### Computed density, formation energy and volume per atom for crystals of space group P3m1 that contain selenium

This table lists 10 crystals of space group P3m1 that contain selenium. For each one it gives the density, formation energy and volume per atom. All values were calculated with rev-vdW-DF2 in VASP.

\begin{tabular}{lrrr}
\hline
crystal & density (g/cm³) & formation energy (eV/atom) & volume per atom (Å³) \\
\hline
WSn3Te5Se3 & 7.2 & -0.01 & 27.325 \\
Zr2W2Te5Se3 & 7.6 & -0.54 & 25.824 \\
AlAuBi2Se5 & 7.8 & -0.33 & 24.671 \\
V3WTe6Se2 & 7.3 & -0.32 & 23.751 \\
Zr2HfVSe8 & 6.1 & -1.16 & 23.675 \\
Zr2TiTa2Se10 & 6.7 & -1.07 & 22.921 \\
PtSn3SeS7 & 5.3 & -0.47 & 22.418 \\
TiSn2SeS5 & 4.4 & -0.76 & 22.209 \\
TiVPtSe6 & 6.7 & -0.71 & 21.141 \\
MoSeS & 6.1 & -0.62 & 18.877 \\
\hline
\end{tabular}

Which crystal has the largest volume per atom? That's WSn3Te5Se3, at 27.325 Å³. The smallest belongs to MoSeS, at 18.877 Å³. Now compare the density with the volume per atom. A higher density mostly comes with a larger volume per atom. But look at AlAuBi2Se5 and WSn3Te5Se3. AlAuBi2Se5 has the higher density, 7.8 g/cm³ against 7.2 g/cm³. Yet its volume per atom is smaller: 24.671 Å³ against 27.325 Å³. Density equals mean atomic mass over volume per atom. If the mass is in u and the volume in Å³, the factor 1.6605 converts to g/cm³. Average the volume per atom over the 3 crystals that contain tellurium. You get 25.633 Å³. Over the rest, 22.273 Å³.